The following table holds the formation energy and volume per atom of 12 crystals of three elements. The values come from calculations in UPET with PET-MAD-S 1.6. The mean atomic mass is taken from the formula, not calculated.

```
crystal	structure	formation energy (eV/atom)	volume per atom (Å³)	mean atomic mass (u)
Ge4Sn3C	P-43m	0.40	23.6	82.33
Si3Ge3P8	C2	0.11	19.5	39.28
InAlSb2	Pmm2	0.06	25.4	96.33
Zr4AgAu	P4/mmm	-0.28	21.3	111.62
Zn3Te2Se	C2/m	-0.34	22.0	88.39
GaInP2	Ima2	-0.41	22.9	61.62
Li2GaRh	F-43m	-0.51	13.1	46.63
TaNbSe3	P2_1/m	-0.94	20.7	102.15
Nb5C2N3	R-3m	-0.99	11.2	53.06
TiNb4N5	Immm	-1.33	10.5	48.95
AlTlF4	C2/c	-3.28	13.6	51.23
CaMgF4	P4/mmm	-3.94	11.7	23.40
```

As a tendency, the crystals with the higher formation energies also have the larger volumes per atom. The tendency does not hold for Si3Ge3P8 compared with GaInP2. Although the formation energy of Si3Ge3P8 is higher, at 0.11 eV/atom against -0.41 eV/atom, its volume per atom of 19.5 Å³ is smaller than the 22.9 Å³ of GaInP2. The comparison of Nb5C2N3 with AlTlF4 gives a further exception. Although the formation energy of Nb5C2N3 is higher (-0.99 eV/atom against -3.28 eV/atom), its volume per atom is smaller than that of AlTlF4 (11.2 Å³ against 13.6 Å³).